Crystals that contain antimony compared by effective hole mass, band gap and effective electron mass

For 6 crystals that contain antimony, the effective hole mass, band gap and effective electron mass were calculated with LDA in FLEUR, and the results are collected below. The calculations use crystal structures that had already been relaxed with another method, PBEsol.

```
crystal        structure  hole mass (mₑ)  band gap (eV)  electron mass (mₑ)
ZrCoSb      half-Heusler            1.22            1.1               1.687
Li2TaSbO6            R-3            2.07            3.0               0.643
Al3Sb2As            Imm2            0.18            1.0               0.357
AlSb         zinc blende            0.17            1.2               0.345
Al6Sb3As2P          P3m1            0.24            0.4               0.220
Al2SbAs              R3m            0.18            0.3               0.084
```

Crystals with a larger effective electron mass tend to have a larger band gap as well. Not every pair fits, however. Compared with Li2TaSbO6, ZrCoSb has the larger effective electron mass, 1.687 mₑ against 0.643 mₑ, and still its band gap of 1.1 eV is smaller than the 3.0 eV of Li2TaSbO6. If we separate the 3 crystals that contain arsenic from the rest, their mean band gap is 0.6 eV, compared with 1.8 eV for the rest. Compared with measurement, LDA usually underestimates band gaps.